With PBE in Quantum ESPRESSO, the density of states near the Fermi level and change in volume per atom were calculated for 7 point defects in crystals that contain hydrogen, and the table collects the results.

```
crystal,crystal structure,defect,DOS within 0.4 eV of the Fermi level (states/eV per atom),change in volume (%)
MoH,P4_2/mmc,25% F,0.511,12.70
HfTiH4,R-3m,"V-doped, cell of 24 atoms",0.439,-1.50
Zr4H7O,P-43m,"Nb-doped, cell of 24 atoms",0.348,-1.70
ScH2,fluorite,12.5% O,0.327,4.79
NaLiGaH2,I4mm,"Zn-doped, cell of 25 atoms",0.114,-0.11
Sr2AsH,P4/mmm,"Te-doped, −1% biaxial strain in the (001) plane, cell of 32 atoms",0.091,0.61
BaGa2H2,P-3m1,"F-doped, cell of 30 atoms",0.077,1.71
```

The values of density of states near the Fermi level and change in volume per atom in the table appear unrelated. In the table, the highest density of states near the Fermi level belongs to MoH with 25% F (0.511 states/eV per atom) and the lowest density of states near the Fermi level to F-doped BaGa2H2 (0.077 states/eV per atom).